## Crystals of three elements compared by mean nearest-neighbour distance, formation energy and density

Calculations with LDA in the unnamed code provide the mean nearest-neighbour distance, formation energy and density of the 9 crystals of three elements shown in the table below. The mean atomic mass given in the table is not a result of the calculations but follows directly from the formula.

| crystal | structure | mean atomic mass (u) | mean nearest-neighbour distance (Å) | formation energy (eV/atom) | density (g/cm³) |
|---|---|---|---|---|---|
| Fe5Co4Pd | P4/mmm | 62.1 | 2.410 | 0.0358 | 9.36 |
| Pb3TeS2 | Cmcm | 135.6 | 2.902 | -0.4756 | 8.15 |
| MnNi6O8 | Fm-3m | 35.7 | 1.951 | -0.9751 | 6.85 |
| In2IN | P-6m2 | 92.6 | 2.544 | 0.0195 | 5.81 |
| NbAl10W | P312 | 45.5 | 2.734 | -0.2012 | 4.97 |
| Y2GaP3 | P-6m2 | 56.7 | 2.697 | -0.9137 | 4.67 |
| TiSiC2 | P6_3mc | 25.0 | 1.899 | -0.1008 | 3.68 |
| Si4GeC3 | P3m1 | 27.6 | 1.933 | 0.0427 | 3.61 |
| Sc3B5N8 | P3m1 | 18.8 | 1.742 | -0.6981 | 3.24 |

The density is highest for Fe5Co4Pd, at 9.36 g/cm³, and lowest for Sc3B5N8, at 3.24 g/cm³. Crystals with a higher density tend, on the whole, to have a higher mean atomic mass as well. MnNi6O8 departs from this tendency. Its density is higher than that of Y2GaP3 (6.85 g/cm³ against 4.67 g/cm³), yet its mean atomic mass is lower (35.7 u against 56.7 u). It may appear surprising that Y2GaP3 is less dense than MnNi6O8 while having heavier atoms. The explanation lies in the volume per atom, which is 20.164 Å³ for Y2GaP3 and 8.646 Å³ for MnNi6O8. As density is mass over volume per atom, this difference fully accounts for the result.